**Sheets that contain tellurium: calculated energy above the bulk and band gap**

For 10 sheets that contain tellurium, the table lists the energy above the bulk and band gap as computed with LDA. I ran all calculations in Quantum ESPRESSO.

| crystal | form | energy above the bulk (J/m²) | band gap (eV) |
|---|---|---|---|
| Al2TeSe | 2 layers | 0.152 | 1.22 |
| MoTe2 | single layer | 0.250 | 1.21 |
| GaGeTe | 2 layers | 0.177 | 0.59 |
| Bi2Te3 | 2 layers | 0.320 | 0.48 |
| Sb2Te3 | 2 layers | 0.358 | 0.34 |
| Sc2Te3 | single layer | 0.250 | 0.26 |
| ZrTe2 | 5 layers | 0.391 | 0.00 |
| In2Te3 | single layer | 0.410 | 0.00 |
| MoTeS | 3 layers | 0.229 | 0.00 |
| B2TeC | 2 layers | 0.394 | 0.00 |

I find the highest energy above the bulk for In2Te3 and the lowest for Al2TeSe, at 0.410 J/m² and 0.152 J/m² respectively. Across the table, the band gap and the energy above the bulk broadly move in opposite directions. Compare Sb2Te3 and MoTeS. The band gap of Sb2Te3 is larger (0.34 eV against 0.00 eV), but its energy above the bulk is higher (0.358 J/m² against 0.229 J/m²), contrary to the tendency.